Collected below are the lattice parameter b, band gap and volume per atom of 9 crystals of space group C222 that contain tin, obtained from PBEsol calculations carried out with Quantum ESPRESSO. The column for mean atomic mass stands apart from the others, being derived from the formula rather than calculated.

<table>
<tr><th>crystal</th><th>b (Å)</th><th>band gap (eV)</th><th>mean atomic mass (u)</th><th>volume per atom (Å³)</th></tr>
<tr><td>AgAuSn8</td><td>11.6833</td><td>0.000</td><td>125</td><td>24.825</td></tr>
<tr><td>CoAuSn8</td><td>11.3001</td><td>0.000</td><td>121</td><td>23.083</td></tr>
<tr><td>Sc2GeSnSb2Te8</td><td>11.8648</td><td>0.000</td><td>110</td><td>30.336</td></tr>
<tr><td>Ti2SnO6</td><td>10.2388</td><td>3.564</td><td>34</td><td>20.833</td></tr>
<tr><td>Si2SnO6</td><td>9.5323</td><td>3.294</td><td>30</td><td>16.173</td></tr>
<tr><td>AuPdSn8</td><td>11.5685</td><td>0.000</td><td>125</td><td>24.121</td></tr>
<tr><td>CuAuSn8</td><td>11.5936</td><td>0.000</td><td>121</td><td>24.006</td></tr>
<tr><td>HfSn3O8</td><td>10.4301</td><td>2.438</td><td>55</td><td>13.842</td></tr>
<tr><td>Ti4GeSnO12</td><td>9.8943</td><td>3.533</td><td>32</td><td>19.714</td></tr>
</table>

At the upper end of the volume per atom values stands Sc2GeSnSb2Te8 with 30.336 Å³. The lower end is held by HfSn3O8, with 13.842 Å³. Crystals with a larger volume per atom tend to have a larger lattice parameter b as well.

A comparison of Ti4GeSnO12 with HfSn3O8 runs the other way. With 19.714 Å³ against 13.842 Å³, the volume per atom of Ti4GeSnO12 is larger, while its lattice parameter b, 9.8943 Å against 10.4301 Å, is smaller. Taken together, the 4 crystals that contain oxygen reach a mean volume per atom of 17.640 Å³. For the remaining crystals the mean is 25.274 Å³.